### Maximum shift of a host atom, outward shift of the neighbours and defect formation energy across manganese vacancies

For 12 manganese vacancies we now have maximum shift of a host atom, outward shift of the neighbours and defect formation energy, calculated at the PBE level in VASP. They are all in the table.

```
crystal,crystal structure,defect,max. shift of a host atom (Å),mean outward shift of neighbours (Å),defect formation energy (eV)
Mn2CoCuSb2,R3m,"Mn vacancy (4-fold site), cell of 23 atoms",0.104,0.0,0.3
MnZn,CsCl type,"Mn vacancy, cell of 31 atoms",0.166,-0.2,0.5
MnS,R-3m,"Mn vacancy, cell of 27 atoms",0.150,0.1,1.0
VMnB4,Pmmm,"Mn vacancy, cell of 23 atoms",0.056,0.0,1.2
MnNi,CsCl type,"Mn vacancy, cell of 31 atoms",0.027,0.0,1.4
MnInNi2,Heusler,"Mn vacancy, cell of 31 atoms",0.053,0.0,1.4
Mg3MnTe4,P-4m2,"Mn vacancy, cell of 31 atoms",0.100,0.0,1.7
TiMnO3,R-3,"Mn vacancy, cell of 39 atoms",0.194,0.2,2.0
MnF2,P4_2/mnm,"Mn vacancy, cell of 23 atoms",0.349,0.3,2.4
MnSO4,Cmcm,"Mn vacancy, cell of 35 atoms",0.300,0.3,2.6
CaMn2O4,C2/c,"Mn vacancy (site 1 of 2), cell of 27 atoms",1.311,0.4,2.9
MnHgO3,cubic perovskite,"Mn vacancy, cell of 39 atoms",0.184,0.1,7.0
```

In most cases the crystal with the larger outward shift of the neighbours also has the higher defect formation energy. Not every pair follows it. For the Mn vacancy in MnS the outward shift of the neighbours is 0.1 Å and for the Mn vacancy in Mg3MnTe4 it is 0.0 Å, but the defect formation energy of the Mn vacancy in MnS (1.0 eV) is lower than that of the Mn vacancy in Mg3MnTe4 (1.7 eV). The Mn vacancy in MnF2 and the Mn vacancy in MnHgO3 are another exception: the Mn vacancy in MnF2 has the larger outward shift of the neighbours (0.3 Å against 0.1 Å), yet its defect formation energy is lower than that of the Mn vacancy in MnHgO3 (2.4 eV against 7.0 eV). Of all crystals in the table, the Mn vacancy in MnHgO3 has the highest defect formation energy (7.0 eV) and the Mn vacancy in Mn2CoCuSb2 the lowest defect formation energy (0.3 eV). On average, the defect formation energy is 3.6 eV for the 4 crystals that contain oxygen and 1.2 eV for the others.